Each row is one of 11 films that contain sulfur. The columns give electron affinity, ionisation energy, minimum direct gap and mean nearest-neighbour distance. Every value was calculated with PBEsol, using the unnamed code.

```
crystal,crystal structure,film,electron affinity (eV),ionisation energy (eV),minimum direct gap (eV),mean nearest-neighbour distance (Å)
Ba2SrS3(100),Immm,11.0 Å,2.12,3.79,1.67,2.977
Mg2SnS3(10-10),P-3m1,16.4 Å,3.18,3.94,0.75,2.531
Mg2TeS(11-20),P3m1,10.7 Å,3.29,5.66,2.37,2.529
MgZn4S5(100),Imm2,5.7 Å,3.51,6.02,2.60,2.280
Zn5Te3S2(11-20),R3m,8.2 Å,3.60,5.43,1.84,2.401
MgZnCd2S4(11-20),P3m1,6.0 Å,3.73,6.09,2.36,2.376
Cd4As2S(11-20),P3m1,8.9 Å,4.27,5.14,0.89,2.498
CdS(110),zinc blende,10.3 Å,4.41,5.95,1.55,2.479
Hg5Te2Se2S(11-20),R3m,6.6 Å,4.44,5.16,0.72,2.624
PdSeS(010),Pca2_1,5.7 Å,4.46,5.30,1.00,2.268
GaInS3(11-20),R3c,9.5 Å,5.39,6.48,1.09,2.322
```

Sorting by mean nearest-neighbour distance roughly reverses the order by ionisation energy. The crystals with a larger mean nearest-neighbour distance mostly show a lower ionisation energy. MgZnCd2S4(11-20) goes against this trend. Its mean nearest-neighbour distance is larger than that of PdSeS(010), 2.376 Å against 2.268 Å. Yet its ionisation energy is higher, 6.09 eV against 5.30 eV.